The following table holds 11 hafnium-doped crystals. For each of them the substitution energy and distance to the site's neighbours were calculated with PET-OMAD-S, and the program used was UPET.

| crystal | crystal structure | defect | substitution energy (eV) | mean distance to neighbours (Å) |
|---|---|---|---|---|
| Cu3SbSe4 | I-42m | Hf-doped, cell of 32 atoms | -2.462 | 2.5289 |
| Ta5NbC6 | P2/m | Hf-doped, cell of 24 atoms | -0.924 | 2.2568 |
| NbW2 | cubic Laves | Hf-doped, cell of 24 atoms | -0.632 | 3.1274 |
| CaN2 | I4/mmm | Hf-doped, cell of 24 atoms | -0.237 | 2.3906 |
| TaNb2Ru2W | P4mm | Hf-doped, cell of 24 atoms | -0.220 | 2.7848 |
| Nb3In | Pm-3n | Hf-doped, cell of 32 atoms | -0.147 | 3.0861 |
| Ti2O3 | R-3c | Hf-doped, cell of 40 atoms | -0.145 | 2.0792 |
| InSb | Cmcm | Hf-doped, cell of 24 atoms | -0.123 | 3.1241 |
| ZrTi2N3 | P-3m1 | Hf-doped, cell of 24 atoms | -0.024 | 2.2117 |
| ZrAlNi | P-62m | Hf-doped, cell of 27 atoms | 0.034 | 2.8414 |
| ZnCu | CsCl type | Hf-doped, cell of 32 atoms | 0.644 | 2.6297 |

Of all the crystals in the table, Hf-doped NbW2 has the largest distance to the site's neighbours, 3.1274 Å, and Hf-doped Ti2O3 the smallest, 2.0792 Å. For these crystals, the substitution energy does not rise or fall in any regular way with the distance to the site's neighbours.